Listed below are 7 crystals of space group P4mm together with their density, formation energy, volume per atom and minimum direct gap. The values come from r2SCAN calculations performed in VASP 6.6.1.

```
crystal	density (g/cm³)	formation energy (eV/atom)	volume per atom (Å³)	minimum direct gap (eV)
ScGa2InN4	6.767	-0.59	10.90	1.43
ScAl2InN4	5.402	-1.13	10.37	1.19
YScAl2N4	4.576	-1.57	11.06	0.63
Sr2ZrHfO6	6.381	-3.66	14.08	4.16
Ti2SnPbO6	6.463	-2.54	13.30	2.37
SrZrO3	5.252	-3.60	14.34	4.23
Na2TaNbO6	5.578	-2.84	12.38	3.01
```

The volume per atom is largest for SrZrO3 and smallest for ScAl2InN4, with values of 14.34 Å³ and 10.37 Å³ respectively. Taken as a whole, the entries with a larger volume per atom show a lower formation energy in most cases. The trend does not hold for ScGa2InN4 and ScAl2InN4. Although the volume per atom of ScGa2InN4 is larger (10.90 Å³ compared with 10.37 Å³), its formation energy of -0.59 eV/atom is higher than the -1.13 eV/atom of ScAl2InN4. For the 4 entries that contain oxygen, the volume per atom averages 13.53 Å³. The corresponding mean for the other entries is 10.78 Å³.